# Point defects in crystals that contain carbon: maximum atomic spin moment and gap between filled and empty levels

Below are maximum atomic spin moment and gap between filled and empty levels for 6 point defects in crystals that contain carbon, as obtained from calculations with PW91 in SIESTA 5.4.2. The crystal structures were relaxed with PBEsol beforehand.

| crystal | crystal structure | defect | max. spin moment of an atom (μB) | gap between filled and empty levels (eV) |
|---|---|---|---|---|
| NiCO3 | R-3c | Au-doped, cell of 40 atoms | 1.54 | 0.0 |
| KSrCO3F | P-6m2 | P-doped, cell of 42 atoms | 0.71 | 0.7 |
| CO2 | P3_121 | Ga-doped, cell of 27 atoms | 0.13 | 0.0 |
| LiC | Immm | Al-doped, cell of 32 atoms | 0.12 | 0.1 |
| C | – | P-doped, sheet, cell of 32 atoms | 0.17 | 0.2 |
| CsBC7 | Amm2 | B vacancy, cell of 35 atoms | 0.45 | 0.5 |

In this table, gap between filled and empty levels and maximum atomic spin moment appear unrelated.